### Exercise: gap between filled and empty levels, outward shift of the neighbours and defect formation energy for a set of point defects in crystals that contain nitrogen

The gap between filled and empty levels, outward shift of the neighbours and defect formation energy of 8 point defects in crystals that contain nitrogen appear in the table that follows. They come from calculations with r2SCAN, carried out in VASP.

```
crystal   crystal structure                                               defect  gap between filled and empty levels (eV)  mean outward shift of neighbours (Å)  defect formation energy (eV)
ScAlN2               P4/mmm  N vacancy (next to 2 Al and 4 Sc), cell of 31 atoms                                      0.00                                  0.06                         4.237
Si3Ge3N8                 Pm           Si vacancy (site 1 of 3), cell of 27 atoms                                      0.59                                  0.38                        10.896
Sc3InN4               Pm-3m                  In-on-Sc antisite, cell of 32 atoms                                      0.94                                  0.05                         4.570
AlBN2                   R3m                   Al-on-B antisite, cell of 28 atoms                                      3.73                                  0.20                        −1.571
Sc4InN5                R-3m            N vacancy (site 1 of 3), cell of 29 atoms                                      0.00                                  0.10                         4.177
AlB4Sb4N                R3m     Al-on-B antisite (site 3 of 4), cell of 30 atoms                                      0.00                                  0.23                         1.161
ScGaN2                 Imma           Ga vacancy (site 1 of 2), cell of 31 atoms                                      0.00                                  0.11                         6.160
ScInN2                 Pmm2    In-on-Sc antisite (site 3 of 3), cell of 24 atoms                                      1.83                                  0.04                         4.308
```

The defect formation energy is highest for the Si vacancy in Si3Ge3N8 (10.896 eV) and lowest for the Al-on-B antisite in AlBN2 (−1.571 eV). The defect formation energy does not follow the gap between filled and empty levels in any obvious way here. Averaged over the 3 crystals that contain aluminium, the defect formation energy comes to 1.276 eV, compared with 6.022 eV for the rest.

The defects considered carry no charge, and the energies assume that atoms are exchanged with the pure elements.